AM05 calculations in Quantum ESPRESSO give the density, mean nearest-neighbour distance and band gap of the 11 crystals that contain sulfur listed here. The mean atomic mass needs no calculation beyond the formula.

```
crystal              density (g/cm³)  mean nearest-neighbour distance (Å)  mean atomic mass (u)  band gap (eV)
Hg2TeS (R3m)                    7.66                                 2.62                   140           0.00
HgS (zinc blende)               7.50                                 2.56                   116           0.00
BaS (rock salt)                 4.33                                 3.19                    85           2.10
Cd6TeS5 (P3m1)                  5.05                                 2.55                    80           0.00
HfSnS4 (Cmmm)                   5.19                                 2.50                    71           0.00
BaCu2S2 (I4/mmm)                5.94                                 2.53                    66           0.36
ZrS2 (P4_2/nmc)                 4.29                                 2.54                    52           0.71
ZnS (zinc blende)               4.20                                 2.32                    49           2.12
Y2SO2 (P-3m1)                   4.99                                 2.37                    48           2.94
MgS (wurtzite)                  2.06                                 2.45                    28           3.38
Li2S (antifluorite)             1.66                                 2.46                    15           3.32
```

Crystals with a higher mean atomic mass mostly have a smaller band gap. Against this tendency, BaS has a higher mean atomic mass than HfSnS4 (85 u against 71 u) and yet a larger band gap (2.10 eV against 0.00 eV). Band gaps calculated with AM05 are usually smaller than measured ones.